Minimum direct gap and lattice parameter a, calculated with PBEsol in CP2K, for 6 crystals of space group P-62m that contain phosphorus. Values are below. Mean atomic mass was taken from the chemical formula. No calculation involved.

```
crystal	mean atomic mass (u)	minimum direct gap (eV)	a (Å)
PbBPF10	33.77	5.92	10.303
CaBPF10	20.91	7.13	9.778
CaLiP	26.00	1.25	6.917
BaBPF10	28.39	7.19	10.545
SrP	59.30	1.14	8.037
SrBPF10	24.57	7.16	10.102
```

Sorting by lattice parameter a roughly sorts by minimum direct gap too. A larger lattice parameter a mostly goes with a larger minimum direct gap. Compare PbBPF10 and CaBPF10. PbBPF10 has the larger lattice parameter a, 10.303 Å against 9.778 Å. But its minimum direct gap is smaller, 5.92 eV against 7.13 eV. The calculations say nothing about whether each crystal can be made. Some of them exist only on paper.